The table lists the degree of spin polarisation near the Fermi level and maximum atomic spin moment of 18 crystals that contain cobalt, calculated with PBE in VASP.

```json
[
  {"crystal": "Co2Pd (CdI2 type)", "degree of spin polarisation (%)": 63, "max. spin moment of an atom (μB)": 1.80},
  {"crystal": "Fe4Co (Fmmm)", "degree of spin polarisation (%)": 2, "max. spin moment of an atom (μB)": 2.50},
  {"crystal": "Co3Cu (C2/m)", "degree of spin polarisation (%)": 69, "max. spin moment of an atom (μB)": 1.66},
  {"crystal": "Co2Pt3Rh (P4/mmm)", "degree of spin polarisation (%)": 18, "max. spin moment of an atom (μB)": 1.93},
  {"crystal": "FeCo7 (Fmmm)", "degree of spin polarisation (%)": 72, "max. spin moment of an atom (μB)": 2.58},
  {"crystal": "CoNiPt (P3m1)", "degree of spin polarisation (%)": 71, "max. spin moment of an atom (μB)": 1.86},
  {"crystal": "CoNi2Cu (R3m)", "degree of spin polarisation (%)": 67, "max. spin moment of an atom (μB)": 1.67},
  {"crystal": "MnFe2Co (P4mm)", "degree of spin polarisation (%)": 55, "max. spin moment of an atom (μB)": 2.62},
  {"crystal": "AlCo4Ge (P-6m2)", "degree of spin polarisation (%)": 63, "max. spin moment of an atom (μB)": 1.06},
  {"crystal": "Fe2Co3Cu3 (P4mm)", "degree of spin polarisation (%)": 60, "max. spin moment of an atom (μB)": 2.72},
  {"crystal": "Co3RuSi4 (R3)", "degree of spin polarisation (%)": 49, "max. spin moment of an atom (μB)": 0.29},
  {"crystal": "BaLaCo2O6 (P4/mmm)", "degree of spin polarisation (%)": 76, "max. spin moment of an atom (μB)": 1.76},
  {"crystal": "FeCo2NiB4 (Pm)", "degree of spin polarisation (%)": 28, "max. spin moment of an atom (μB)": 0.43},
  {"crystal": "Sr2MnCoO6 (Fm-3m)", "degree of spin polarisation (%)": 15, "max. spin moment of an atom (μB)": 2.76},
  {"crystal": "FeCo2 (CdI2 type)", "degree of spin polarisation (%)": 65, "max. spin moment of an atom (μB)": 2.48},
  {"crystal": "CoO (P4_2/mmc)", "degree of spin polarisation (%)": 63, "max. spin moment of an atom (μB)": 0.36},
  {"crystal": "Co8RhIr (P3m1)", "degree of spin polarisation (%)": 34, "max. spin moment of an atom (μB)": 1.80},
  {"crystal": "Co2NiPd (P-6m2)", "degree of spin polarisation (%)": 71, "max. spin moment of an atom (μB)": 1.83}
]
```

At the extremes of degree of spin polarisation near the Fermi level stand BaLaCo2O6 with 76 % and Fe4Co with 2 %. No evident pattern links the degree of spin polarisation near the Fermi level to the maximum atomic spin moment among these crystals.